# Calculated minimum direct gap, minimum optical phonon frequency, maximum zone-centre phonon frequency without LO shift and mean nearest-neighbour distance of crystals that contain silicon

This entry collects the minimum direct gap, minimum optical phonon frequency, maximum zone-centre phonon frequency without LO shift and mean nearest-neighbour distance of 12 crystals that contain silicon. The values are results of PBEsol calculations performed with the unnamed code.

```
crystal           minimum direct gap (eV)  min. optical phonon at Γ (cm⁻¹)  max. phonon at Γ, no LO shift (cm⁻¹)  mean nearest-neighbour distance (Å)
Ca2Si (Pnma)                         0.15                            94.73                                 263.4                                2.998
Si5Ge6Sn (C2)                        0.49                            71.00                                 401.4                                2.412
Si3Ge (P2/m)                         0.50                            76.81                                 494.4                                2.360
Y2CdSiO6 (R-3)                       4.00                           123.84                                 717.0                                1.930
Zn2SiO4 (Pbam)                       2.35                            77.09                                 793.4                                1.852
ZrTiSi2O8 (Immm)                     1.31                            35.89                                 857.8                                1.839
Al3Si5N9O (Pbcm)                     1.62                          −274.83                                1247.8                                1.734
Si3N4 (P31c)                         4.61                           190.87                                1013.1                                1.732
ZrSiN2O (Cc)                         3.37                           117.75                                1003.3                                1.730
HfSiN2O (Cc)                         3.75                           108.79                                 997.7                                1.725
SiGe2PbO8 (P3m1)                     1.25                          −175.64                                1111.2                                1.700
SiC2N4 (Pn-3m)                       4.24                           −31.77                                2421.7                                1.274
```

Taken as a whole, the table shows a lower maximum zone-centre phonon frequency without LO shift for crystals whose mean nearest-neighbour distance is larger. The tendency does not hold for Al3Si5N9O and HfSiN2O. With a mean nearest-neighbour distance of 1.734 Å, Al3Si5N9O lies above HfSiN2O at 1.725 Å, yet the maximum zone-centre phonon frequency without LO shift of Al3Si5N9O is higher, with 1247.8 cm⁻¹ against 997.7 cm⁻¹. Of the crystals in the table, Ca2Si has the largest mean nearest-neighbour distance, at 2.998 Å, and SiC2N4 the smallest, at 1.274 Å.

The table lists phonon frequencies, with imaginary frequencies entered as negative numbers. Any such entry signifies that the structure is not stable as it stands.